Table of electron affinity and ionisation energy for films with (100) faces

We ran PBE calculations in CP2K on 8 films with (100) faces, and the table shows the resulting electron affinity and ionisation energy. The crystal structures used here had been relaxed beforehand with PBEsol.

| crystal | crystal structure | film | electron affinity (eV) | ionisation energy (eV) |
|---|---|---|---|---|
| HfTiO4(100) | P2_1 | 9.7 Å | 4.94 | 7.30 |
| ZnGeN2(100) | Pna2_1 | 10.9 Å | 4.37 | 5.52 |
| Al4GaAs5(100) | I-4 | 4.5 Å | 4.57 | 4.64 |
| Sc2GaIn2N5(100) | – | 9 Å, Ga at the surface | 4.49 | 4.57 |
| HfPtGe2(100) | Pmn2_1 | 3.8 Å | 4.12 | 4.22 |
| Mg3Zn2O5(100) | C2/m | 8.7 Å | 4.12 | 4.16 |
| SiGe(100) | Iba2 | 10.2 Å, H-capped | 4.05 | 4.15 |
| Sc5AlN6(100) | C2/m | 13.2 Å | 3.27 | 3.34 |

The electron affinity and the ionisation energy broadly move together here, with a larger electron affinity typically paired with a higher ionisation energy. Al4GaAs5(100) and ZnGeN2(100) break the pattern: Al4GaAs5(100) has the larger electron affinity of the two (4.57 eV versus 4.37 eV), and still its ionisation energy (4.64 eV) is lower than that of ZnGeN2(100) (5.52 eV). HfTiO4(100) shows the highest ionisation energy in this set, 7.30 eV, and Sc5AlN6(100) the lowest, 3.34 eV.